We calculated the maximum atomic spin moment and gap between filled and empty levels of 8 point defects in crystals that contain chlorine with rVV10, using VASP 6.6.1, and collect the results in the table below.

```
crystal   crystal structure                                                                 defect  max. spin moment of an atom (μB)  gap between filled and empty levels (eV)
VClO                   Pmmn  Cl vacancy, +1.5% biaxial strain in the (001) plane, cell of 23 atoms                              2.05                                     0.000
PaCl5                  C2/c                                                               16.7% Hf                              0.36                                     0.172
FeClO                  P2/c                                             Se-doped, cell of 36 atoms                              3.64                                     0.000
MnCl2                  R-3m                                              O-doped, cell of 36 atoms                              4.42                                     0.509
Ag2ReCl6                R-3                                    Ag-on-Re antisite, cell of 36 atoms                              1.71                                     0.000
CrCl3                   R-3                                             Co-doped, cell of 32 atoms                              2.78                                     1.223
MoCl3                  C2/m                                           Mo vacancy, cell of 31 atoms                              1.68                                     0.073
MgCl2             CdI2 type   Cl vacancy, +1% biaxial strain in the (0001) plane, cell of 71 atoms                              0.03                                     0.908
```

Across the crystals listed, the gap between filled and empty levels gives no reliable indication of the maximum atomic spin moment. Of all entries, the maximum atomic spin moment is largest for O-doped MnCl2, at 4.42 μB, and smallest for the Cl vacancy in MgCl2, at 0.03 μB.